### Calculated density of states near the Fermi level, mean nearest-neighbour distance and work function of films with (10-10) faces

These are my PBE results from Quantum ESPRESSO 7.5 for 7 films with (10-10) faces, listing the density of states near the Fermi level, mean nearest-neighbour distance and work function of each.

| crystal | crystal structure | film | DOS within 0.2 eV of the Fermi level (states/eV per atom) | mean nearest-neighbour distance (Å) | work function (eV) |
|---|---|---|---|---|---|
| ZrHf2CN2(10-10) | P-3m1 | 8.4 Å | 0.3 | 2.1417 | 3.82 |
| TaNbN2(10-10) | P-3m1 | 10.1 Å | 0.4 | 2.1055 | 3.30 |
| TaMoN2(10-10) | P-3m1 | 10.0 Å | 0.4 | 2.1459 | 4.20 |
| ZrAlN2(10-10) | P-3m1 | 5.2 Å | 0.5 | 2.0328 | 3.98 |
| TaW2N3(10-10) | P-62c | 4.3 Å | 0.5 | 2.1215 | 4.03 |
| NiCu2Ag(10-10) | P-3m1 | 9.2 Å | 0.7 | 2.5148 | 4.72 |
| FeNi(10-10) | R-3m | 5.1 Å | 1.1 | 2.4501 | 4.52 |

NiCu2Ag(10-10) has the largest mean nearest-neighbour distance in the table at 2.5148 Å, and ZrAlN2(10-10) has the smallest mean nearest-neighbour distance at 2.0328 Å. In general, the mean nearest-neighbour distance and the work function go up together here. Where the mean nearest-neighbour distance is larger, the work function tends to be larger too. It doesn't hold for every pair. For ZrHf2CN2(10-10) I get a mean nearest-neighbour distance of 2.1417 Å and a work function of 3.82 eV, for ZrAlN2(10-10) a mean nearest-neighbour distance of 2.0328 Å and a work function of 3.98 eV, so ZrHf2CN2(10-10) has the larger mean nearest-neighbour distance but its work function is smaller. With a mean nearest-neighbour distance of 2.1055 Å for TaNbN2(10-10) and 2.1215 Å for TaW2N3(10-10), the two are close, yet the work function comes out at 3.30 eV and 4.03 eV.